For 6 crystals that contain mercury, the reflectances at 589 nm were calculated with r2SCAN (shifted to the HSE06 gap), using VASP, and the results are collected in the following table. It should be kept in mind that the mean atomic mass depends only on the formula and is not a computed result.

```
crystal	mean atomic mass (u)	reflectance at 589 nm (%)
Ag2HgSnSe2S2 (Amm2)	94.64	26.54
Ag2HgSnSe2S2 (Fmm2)	94.64	27.08
Cu2HgGeS4 (I-42m)	66.07	27.25
Ag2HgSnSe2S2 (C2)	94.64	26.93
Ag2HgSnSe2S2 (Cm)	94.64	26.52
Cu2HgGeTeS3 (Cm)	78.01	31.11
```

As a rule, though not without exceptions, the reflectance at 589 nm is lower for those crystals whose mean atomic mass is higher. An exception to this is found in Cu2HgGeTeS3 and Cu2HgGeS4. The mean atomic mass of Cu2HgGeTeS3 is higher (78.01 u against 66.07 u), yet its reflectance at 589 nm is higher, at 31.11 % compared with 27.25 %. Of the crystals listed, Cu2HgGeTeS3 has the highest reflectance at 589 nm (31.11 %), while Ag2HgSnSe2S2 (Cm) has the lowest reflectance at 589 nm (26.52 %).